**On the band gaps of crystals of three elements**

The following table lists 14 crystals of three elements together with their band gaps, values that were obtained from PBE calculations carried out in ABINIT 10.8.3. Before these calculations were carried out, the crystal structures had been relaxed with a different method, LDA. The mean atomic mass requires no calculation, since it is fixed by the chemical formula alone.

<table>
<tr><th>crystal</th><th>structure</th><th>mean atomic mass (u)</th><th>band gap (eV)</th></tr>
<tr><td>Cs2TeCl6</td><td>Fm-3m</td><td>67.3</td><td>2.4</td></tr>
<tr><td>TaWSi4</td><td>Pmma</td><td>79.5</td><td>0.0</td></tr>
<tr><td>In2AsP</td><td>P3m1</td><td>83.9</td><td>0.3</td></tr>
<tr><td>Pd2Pt4Ge3</td><td>Amm2</td><td>134.6</td><td>0.0</td></tr>
<tr><td>SiGeO4</td><td>P2_1</td><td>27.5</td><td>4.2</td></tr>
<tr><td>Si5GeN8</td><td>Pm</td><td>23.2</td><td>4.3</td></tr>
<tr><td>TiTaSi2</td><td>Cmmm</td><td>71.2</td><td>0.0</td></tr>
<tr><td>NaBrF</td><td>I4/mmm</td><td>40.6</td><td>0.7</td></tr>
<tr><td>NbWMo</td><td>Fmm2</td><td>124.2</td><td>0.0</td></tr>
<tr><td>TaWMo</td><td>Fmm2</td><td>153.6</td><td>0.0</td></tr>
<tr><td>TaNbO5</td><td>Pm</td><td>50.6</td><td>2.1</td></tr>
<tr><td>TaNbSi4</td><td>Pmma</td><td>64.4</td><td>0.0</td></tr>
<tr><td>ZrSi7C8</td><td>P3m1</td><td>24.0</td><td>0.9</td></tr>
<tr><td>ScInN2</td><td>P3m1</td><td>46.9</td><td>1.6</td></tr>
</table>

The mean atomic mass and the band gap tend to run in opposite directions here: a higher mean atomic mass usually goes together with a smaller band gap. Cs2TeCl6 runs against this tendency: its mean atomic mass of 67.3 u is higher than that of NaBrF (40.6 u), yet its band gap, 2.4 eV, is larger than the 0.7 eV found for NaBrF.